## The defect formation energy and maximum gap near the Fermi level of point defects in crystals that contain aluminium from calculation

Each row of the table is one of 11 point defects in crystals that contain aluminium. The columns give the defect formation energy and maximum gap near the Fermi level. All entries were obtained with r2SCAN in VASP.

| crystal | crystal structure | defect | defect formation energy (eV) | max. gap near the Fermi level (eV) |
|---|---|---|---|---|
| ScAlGaInO6 | R3 | Al-on-In antisite, cell of 40 atoms | −3.3 | 4.05 |
| YSc2AlN4 | C2/m | Y-on-Al antisite, cell of 32 atoms | −1.4 | 0.66 |
| Al3As2P | Imm2 | As-on-P antisite, cell of 30 atoms | 0.2 | 1.78 |
| ZnAlGaSe4 | I-4 | Ga-on-Al antisite, cell of 35 atoms | 0.8 | 2.41 |
| AlIn7N8 | Cm | N vacancy (site 1 of 6), cell of 31 atoms | 2.3 | 1.17 |
| ScAl2GaN4 | Pm | N interstitial, cell of 33 atoms | 3.0 | 1.73 |
| Al2GaInN4 | P-42m | N interstitial, cell of 65 atoms | 3.8 | 1.44 |
| AlGaAsP | R3m | As vacancy, cell of 27 atoms | 4.1 | 1.03 |
| ScAl2GaO6 | R3 | O vacancy (site 2 of 2), cell of 39 atoms | 6.2 | 3.49 |
| ScAlO3 | R3c | O vacancy, cell of 69 atoms | 7.1 | 2.90 |
| Al3GaO6 | Cm | Al vacancy (site 1 of 3), cell of 29 atoms | 13.3 | 4.03 |

- The Al vacancy in Al3GaO6 has the highest defect formation energy of the table, 13.3 eV. The Al-on-In antisite in ScAlGaInO6 has the lowest, −3.3 eV.
- The maximum gap near the Fermi level and the defect formation energy show no clear relation in this table.
- The mean defect formation energy is 5.8 eV for the 4 crystals that contain oxygen. For the rest it is 1.8 eV.